# Minimum direct gaps of crystals of two elements

The following table collects calculated minimum direct gaps for 17 crystals of two elements. We obtain them with PBE+D3(BJ) in SIESTA. Before these calculations, the crystal structures were relaxed with PBEsol. The formula alone fixes the mean atomic mass, so this column does not depend on the calculations.

```json
[
  {"crystal": "AlP", "structure": "wurtzite", "minimum direct gap (eV)": 2.44, "mean atomic mass (u)": 29},
  {"crystal": "SiO2", "structure": "P4_32_12", "minimum direct gap (eV)": 6.11, "mean atomic mass (u)": 20},
  {"crystal": "SnO2", "structure": "P3_121", "minimum direct gap (eV)": 1.86, "mean atomic mass (u)": 50},
  {"crystal": "SiO2", "structure": "I4_1/amd", "minimum direct gap (eV)": 6.66, "mean atomic mass (u)": 20},
  {"crystal": "La2O3", "structure": "P-3m1", "minimum direct gap (eV)": 3.98, "mean atomic mass (u)": 65},
  {"crystal": "Si3N4", "structure": "I-43d", "minimum direct gap (eV)": 4.16, "mean atomic mass (u)": 20},
  {"crystal": "Si3N4", "structure": "P6_3/m", "minimum direct gap (eV)": 4.37, "mean atomic mass (u)": 20},
  {"crystal": "SiC", "structure": "R3m", "minimum direct gap (eV)": 2.95, "mean atomic mass (u)": 20},
  {"crystal": "Al4O5", "structure": "Cmcm", "minimum direct gap (eV)": 1.20, "mean atomic mass (u)": 21},
  {"crystal": "CdSe", "structure": "wurtzite", "minimum direct gap (eV)": 0.85, "mean atomic mass (u)": 96},
  {"crystal": "GeO2", "structure": "P4_12_12", "minimum direct gap (eV)": 3.38, "mean atomic mass (u)": 35},
  {"crystal": "Si3N4", "structure": "Fd-3m", "minimum direct gap (eV)": 3.37, "mean atomic mass (u)": 20},
  {"crystal": "GeO2", "structure": "rutile", "minimum direct gap (eV)": 1.36, "mean atomic mass (u)": 35},
  {"crystal": "Si3N4", "structure": "P31c", "minimum direct gap (eV)": 4.65, "mean atomic mass (u)": 20},
  {"crystal": "SiO2", "structure": "P6_222", "minimum direct gap (eV)": 6.11, "mean atomic mass (u)": 20},
  {"crystal": "In2O3", "structure": "R-3c", "minimum direct gap (eV)": 1.21, "mean atomic mass (u)": 56},
  {"crystal": "GaN", "structure": "R-3m", "minimum direct gap (eV)": 1.26, "mean atomic mass (u)": 42}
]
```

Crystals with a higher mean atomic mass mostly have a smaller minimum direct gap. La2O3 runs against this tendency: its mean atomic mass is higher than that of Al4O5 (65 u against 21 u), yet its minimum direct gap is larger (3.98 eV against 1.20 eV). The minimum direct gap ranges from 0.85 eV for CdSe to 6.66 eV for SiO2 (I4_1/amd).